### Calculated mean nearest-neighbour distance and band gap for films that contain tellurium

Below are the mean nearest-neighbour distance and band gap of 7 films that contain tellurium. None of these numbers are measured. They come from PBE+D4 calculations done in CP2K.

| crystal | crystal structure | film | mean nearest-neighbour distance (Å) | band gap (eV) |
|---|---|---|---|---|
| Zn3TeO2(10-10) | – | 8 Å, Te at the surface | 2.0807 | 0.0 |
| Bi2TeO2(101) | I4/mmm | 3.8 Å | 2.3548 | 1.0 |
| Li2In2TeS3(11-20) | – | 8 Å, Te at the surface | 2.4888 | 1.8 |
| TeS(010) | – | 9 Å, S at the surface | 2.5336 | 0.0 |
| TeSe(010) | – | 9 Å, Se at the surface | 2.6367 | 0.0 |
| ZnCdTe2(11-20) | P3m1 | 4.5 Å | 2.6498 | 2.6 |
| Cd3TeSe2(110) | – | 13 Å, Te at the surface | 2.6563 | 0.9 |

Compare ZnCdTe2(11-20) with Cd3TeSe2(110): the mean nearest-neighbour distance is 2.6498 Å versus 2.6563 Å, nearly equal, but the band gap is 2.6 eV versus 0.9 eV. I could not see any consistent connection between the mean nearest-neighbour distances and the band gaps in this set.